**Effective hole mass and lattice parameter a of crystals of space group Imma**

For 7 crystals of space group Imma, the table gives the effective hole mass and lattice parameter a as calculated with r2SCAN using the unnamed code. The mean atomic mass is derived from the formula alone.

| crystal | hole mass (mₑ) | a (Å) | mean atomic mass (u) |
|---|---|---|---|
| LaHfNO2 | 0.5 | 5.747 | 72.7 |
| MgZnSiS4 | 1.1 | 7.113 | 35.1 |
| LiTaTeO6 | 1.3 | 7.210 | 45.7 |
| MgGaInO4 | 1.4 | 6.042 | 39.0 |
| CsNbWO6 | 1.6 | 7.311 | 56.2 |
| LiBiTeO6 | 3.2 | 7.280 | 48.8 |
| LiMoBiO6 | 3.4 | 7.356 | 45.3 |

At 3.4 mₑ, the effective hole mass of LiMoBiO6 is the largest in the table. That of LaHfNO2, at 0.5 mₑ, is the smallest. Crystals with a larger lattice parameter a tend to have a larger effective hole mass, though not in every case. MgZnSiS4 runs against this: its lattice parameter a is larger than that of MgGaInO4 (7.113 Å against 6.042 Å), yet its effective hole mass is smaller (1.1 mₑ against 1.4 mₑ). The lattice parameter a hardly separates CsNbWO6 from LiBiTeO6 (7.311 Å against 7.280 Å), while the effective hole mass does (1.6 mₑ against 3.2 mₑ).